# Change in volume per atom and distance to the site's neighbours for a set of point defects in crystals that contain thorium

Calculated with PBEsol in the unnamed code, the change in volume per atom and distance to the site's neighbours of 16 point defects in crystals that contain thorium are collected in the table below.

\begin{tabular}{lrrrr}
\hline
crystal & crystal structure & defect & change in volume (\%) & mean distance to neighbours (Å) \\
\hline
ThCN & C2/m & Ba-doped, cell of 24 atoms & 2.81 & 2.660 \\
ThSbTe & P4/nmm & Ba-doped, cell of 24 atoms & 1.87 & 3.379 \\
Th4AsP3 & Im-3m & Sn-doped, cell of 32 atoms & 1.44 & 3.134 \\
ThSi2 & I4\_1/amd & 25\% La & 1.06 & 3.156 \\
ThIr & Cmcm & Zn-doped, cell of 24 atoms & 0.83 & 3.027 \\
ThHf2O6 & P-31m & 5.56\% N & 0.61 & 2.230 \\
ThRhSi3 & I4mm & Zn-doped, cell of 25 atoms & 0.46 & 2.522 \\
Th3B2C3 & P2/m & S-doped, cell of 32 atoms & 0.19 & 1.743 \\
ThSiS & I4/mmm & As-doped, cell of 30 atoms & 0.15 & 2.941 \\
ThPd2Si2 & I4/mmm & Pt-doped, cell of 25 atoms & 0.07 & 2.470 \\
ThNi2B2C & I4/mmm & Co-doped, cell of 30 atoms & -0.18 & 2.052 \\
ThIr3B2 & P6/mmm & Ru-doped, cell of 36 atoms & -0.23 & 2.241 \\
Th2SeN2 & I4/mmm & As-doped, cell of 25 atoms & -0.29 & 3.706 \\
ThOs2Si2 & I4/mmm & Co-doped, cell of 25 atoms & -0.97 & 2.341 \\
Th2SbIO2 & P4mm & Cl-doped, cell of 24 atoms & -1.67 & 3.344 \\
ThPt2Si2 & Immm & 25\% Fe, −1.2\% biaxial strain in the (100) plane & -2.25 & 2.351 \\
\hline
\end{tabular}

In this set, knowing the distance to the site's neighbours of a crystal says little about its change in volume per atom. With a distance to the site's neighbours of 3.379 Å for Ba-doped ThSbTe and 3.344 Å for Cl-doped Th2SbIO2, the two are close in distance to the site's neighbours. Their changes in volume per atom, 1.87 % and -1.67 %, are not.